Calculated maximum zone-centre phonon frequency without LO shift, volume per atom and minimum optical phonon frequency for crystals that contain carbon

Table of maximum zone-centre phonon frequency without LO shift, volume per atom and minimum optical phonon frequency, calculated with r2SCAN in the unnamed plane-wave code, covering 13 crystals that contain carbon.

```
crystal   structure  max. phonon at Γ, no LO shift (cm⁻¹)  volume per atom (Å³)  min. optical phonon at Γ (cm⁻¹)
Si10GeC          Cm                                 683.5                  18.6                            111.5
AgCSN           R3m                                2204.1                  22.7                             51.4
TiAlC2       P4/mmm                                 605.4                  10.0                            239.2
TaNb2WC4     P4/mmm                                 605.1                  11.0                            117.1
ThCN           C2/m                                1897.8                  17.0                             92.8
CuBC4N4       P-43m                                2314.4                  15.6                             82.5
Sr6CSN2      P4/mmm                                 475.7                  25.0                           -160.9
MoSi3C4        P3m1                                 844.2                  11.0                             95.4
TaSiC2          R3m                                 730.2                  12.3                            152.9
NbWCN          Pmm2                                 664.1                  10.7                            204.1
Ge3C           C2/m                                 848.0                  16.8                            105.2
TiVC2         P-6m2                                 740.8                  11.2                            324.1
GeSn2C        P-4m2                                 479.2                  21.9                             77.9
```

On the whole, crystals with a larger volume per atom have a lower minimum optical phonon frequency, though not without exception. The trend fails for Si10GeC and CuBC4N4. Although the volume per atom of Si10GeC is larger (18.6 Å³, against 15.6 Å³), its minimum optical phonon frequency is higher, at 111.5 cm⁻¹ against 82.5 cm⁻¹. Range of volume per atom: from 10.0 Å³ for TiAlC2 up to 25.0 Å³ for Sr6CSN2. Any negative frequency in the table above is an imaginary mode, so the structure is not stable as it stands.